Below, 9 crystals of space group R3m are listed together with their band gaps, which were obtained from r2SCAN+rVV10 calculations in VASP. The crystal structures had been relaxed with rVV10 before these calculations were made. The mean atomic mass in the table is not a result of the calculations but follows from the formula.

| crystal | mean atomic mass (u) | band gap (eV) |
|---|---|---|
| CdSiTe2Se | 94.9 | 0.00 |
| BaSnTeSe2 | 108.3 | 0.00 |
| Ge2C3 | 36.3 | 0.00 |
| GeSb2Te4 | 118.1 | 0.27 |
| SnBiSbSe4 | 109.3 | 0.30 |
| GeBiSbTe4 | 130.5 | 0.33 |
| SnBiSbTe4 | 137.1 | 0.42 |
| GeBi2Te4 | 143.0 | 0.44 |
| GeBi2Te2S2 | 115.7 | 0.96 |

Averaged over the 5 crystals that contain bismuth, the band gap is 0.49 eV, while the remaining crystals average 0.07 eV. A tendency is seen for the band gap to rise with the mean atomic mass: a higher mean atomic mass mostly goes with a larger band gap. This tendency is not followed by GeBiSbTe4 and GeBi2Te2S2. Although GeBiSbTe4 has the higher mean atomic mass (130.5 u, compared with 115.7 u for GeBi2Te2S2), its band gap of 0.33 eV is smaller than the 0.96 eV of GeBi2Te2S2.